**Table of change in volume per atom, substitution energy and distance to the site's neighbours for antimony-doped crystals**

The table lists the change in volume per atom, substitution energy and distance to the site's neighbours of 12 antimony-doped crystals, calculated with PET-OMat-S in UPET.

| crystal | crystal structure | defect | change in volume (%) | substitution energy (eV) | mean distance to neighbours (Å) |
|---|---|---|---|---|---|
| WSi2 | I4/mmm | Sb-doped, cell of 48 atoms | 1.979 | 6.45 | 2.79 |
| Zn2PN3 | Cmc2_1 | Sb-doped, cell of 36 atoms | 6.871 | 5.31 | 2.34 |
| HfGe5N8 | I-4 | Sb-doped, cell of 28 atoms | 2.542 | 1.99 | 2.08 |
| Zn5HgSe3S3 | P3m1 | Sb-doped, cell of 36 atoms | 2.022 | 1.87 | 2.67 |
| Sn2SeS3 | Ima2 | Sb-doped, cell of 24 atoms | 1.372 | 1.50 | 2.93 |
| Mn2SeS | R-3m | Sb-doped, cell of 28 atoms | −0.792 | 1.22 | 2.74 |
| SiGe | zinc blende | Sb-doped, cell of 32 atoms | 1.592 | 0.74 | 2.60 |
| Si3GeSn | R3m | Sb-doped, cell of 30 atoms | 2.314 | 0.56 | 2.68 |
| Ge3Sn | R3m | Sb-doped, +0.5% biaxial strain in the (0001) plane, cell of 28 atoms | 0.898 | 0.39 | 2.71 |
| Ag4SnBi | F-43m | Sb-doped, cell of 24 atoms | −0.553 | 0.18 | 3.36 |
| NaLiSn4As4 | P2/m | Sb-doped, cell of 30 atoms | 0.368 | 0.11 | 2.71 |
| Sr3SnO | Pm-3m | Sb-doped, cell of 35 atoms | −0.218 | −0.48 | 3.70 |

- On the whole, the change in volume per atom is smaller where the distance to the site's neighbours is larger.
- Compare Sb-doped WSi2 with Sb-doped Ge3Sn. The distance to the site's neighbours of Sb-doped WSi2 is larger (2.79 Å against 2.71 Å), while its change in volume per atom is larger (1.979 % against 0.898 %).
- Looking at the distance to the site's neighbours column, the largest value belongs to Sb-doped Sr3SnO (3.70 Å) and the smallest to Sb-doped HfGe5N8 (2.08 Å).